Calculated density of states near the Fermi level, mean nearest-neighbour distance and formation energy of crystals that contain niobium

The table lists the density of states near the Fermi level, mean nearest-neighbour distance and formation energy of 13 crystals that contain niobium. All values were calculated with PBEsol in Quantum ESPRESSO.

| crystal | structure | DOS within 0.2 eV of the Fermi level (states/eV per atom) | mean nearest-neighbour distance (Å) | formation energy (eV/atom) |
|---|---|---|---|---|
| Nb3In | Pm-3n | 1.5 | 2.71 | -0.0140 |
| ZrNb | P2_1/m | 1.5 | 2.83 | 0.0676 |
| NbRh | Pmma | 1.0 | 2.72 | -0.4106 |
| TaNb2C3 | P-6m2 | 0.8 | 2.25 | -0.2240 |
| NbNiPt | Imm2 | 0.7 | 2.67 | -0.5147 |
| Nb2Mo3 | I4/mmm | 0.5 | 2.74 | -0.0856 |
| ZrNb2RuN4 | P-6m2 | 0.5 | 2.18 | -0.8767 |
| HfNbCN | P4/mmm | 0.4 | 2.23 | -1.2672 |
| TiTaNbAl5 | P4/mmm | 0.3 | 2.78 | -0.3424 |
| NbFeSn2O6 | P4/mmm | 0.3 | 2.08 | -1.6896 |
| Nb2BAs | P6_3/mmc | 0.3 | 2.37 | -0.7523 |
| NaNbSnBiO6 | F-43m | 0.2 | 2.18 | -1.6211 |
| ScNbC2 | R-3m | 0.2 | 2.23 | -0.7028 |

Crystals with a higher formation energy tend to have a higher density of states near the Fermi level as well. The tendency does not hold for TiTaNbAl5 and ZrNb2RuN4. With -0.3424 eV/atom, TiTaNbAl5 has a higher formation energy than ZrNb2RuN4 (-0.8767 eV/atom), while its density of states near the Fermi level, 0.3 states/eV per atom, is lower than that of ZrNb2RuN4 (0.5 states/eV per atom). Whether every one of these crystals can actually be made is beyond what these calculations show. Some exist only on paper.